Here we compare 13 point defects in crystals that contain yttrium. We calculate their density of states near the Fermi level and distance to the site's neighbours with r2SCAN, using VASP.

| crystal | crystal structure | defect | DOS within 0.4 eV of the Fermi level (states/eV per atom) | mean distance to neighbours (Å) |
|---|---|---|---|---|
| YB4 | P4/mbm | Lu-doped, cell of 40 atoms | 0.1 | 2.807 |
| YAl3 | Cu3Au type | 25% Ca | 0.3 | 3.011 |
| YTaSi2 | Pmc2_1 | 25% Hf | 0.3 | 2.829 |
| Y2Zn17 | R-3m | 5.88% Ni | 0.3 | 2.772 |
| Y2AlSi2 | Immm | 14.3% In | 0.4 | 2.734 |
| YIr2Si2 | P4/nmm | Ta-doped, cell of 30 atoms | 0.4 | 3.133 |
| YAl2 | cubic Laves | Ge-doped, cell of 24 atoms | 0.4 | 2.813 |
| YRu2Si2 | I4/mmm | Zr-doped, cell of 25 atoms | 0.5 | 3.191 |
| YS | rock salt | 6.25% Se | 0.5 | 2.860 |
| YRu3B2 | P6/mmm | 25% Lu | 0.6 | 3.121 |
| YTi2Ga4 | I4/mmm | Al-doped, cell of 28 atoms | 0.7 | 2.789 |
| YMg | CsCl type | Ag-doped, cell of 32 atoms | 0.9 | 3.116 |
| YCl | – | 5.56% S, sheet | 1.0 | 2.610 |

Zr-doped YRu2Si2 has the largest distance to the site's neighbours in the table, 3.191 Å, and YCl with 5.56% S has the smallest distance to the site's neighbours, 2.610 Å. The density of states near the Fermi level does not follow the distance to the site's neighbours in any clear way across these crystals.